Crystals of space group Fm-3m that contain oxygen and their minimum optical phonon frequency, density and lattice parameter a

We calculate the minimum optical phonon frequency, density and lattice parameter a of 11 crystals of space group Fm-3m that contain oxygen with MACE-MPA-0 in MACE 0.3.16, and the following table reports the results.

| crystal | min. optical phonon at Γ (cm⁻¹) | density (g/cm³) | a (Å) |
|---|---|---|---|
| Ba2TaFeO6 | 116.5 | 7.3 | 8.214 |
| TiTaPb2O6 | −79.2 | 9.3 | 8.095 |
| HfTaPb2O6 | −91.2 | 10.3 | 8.251 |
| ZrTaPb2O6 | −111.5 | 9.1 | 8.297 |
| Sr2HfSnO6 | −160.1 | 6.8 | 8.232 |
| Sr2NbAgO6 | −188.5 | 5.5 | 8.270 |
| YNbPb2O6 | −190.4 | 7.6 | 8.464 |
| ZrTiSn2O6 | −208.0 | 5.9 | 8.124 |
| NaCa2OsO6 | −229.6 | 5.0 | 8.050 |
| Ca2TaBiO6 | −249.8 | 6.0 | 8.561 |
| Pr2ZrCoO6 | −265.1 | 6.7 | 8.048 |

The minimum optical phonon frequency and the density largely move together: where the minimum optical phonon frequency is higher, the density is usually higher too. One exception concerns Sr2NbAgO6 and Pr2ZrCoO6: Sr2NbAgO6 has the higher minimum optical phonon frequency, −188.5 cm⁻¹ compared with −265.1 cm⁻¹, but its density, 5.5 g/cm³, is lower than the 6.7 g/cm³ of Pr2ZrCoO6. The series TiTaPb2O6 −79.2 cm⁻¹, ZrTaPb2O6 −111.5 cm⁻¹, HfTaPb2O6 −91.2 cm⁻¹ changes only one element, moving down its group, but the minimum optical phonon frequency follows no single direction. Ba2TaFeO6 shows the highest minimum optical phonon frequency in the table (116.5 cm⁻¹), while Pr2ZrCoO6 shows the lowest (−265.1 cm⁻¹). If we separate the 5 crystals that contain tantalum from the rest, their mean minimum optical phonon frequency is −83.0 cm⁻¹, against −206.9 cm⁻¹ for the remainder.

Negative entries in the phonon table stand for imaginary frequencies. Wherever one appears, the structure is unstable in the form given. These calculations leave open whether each of the crystals can actually be made, and some are known only on paper.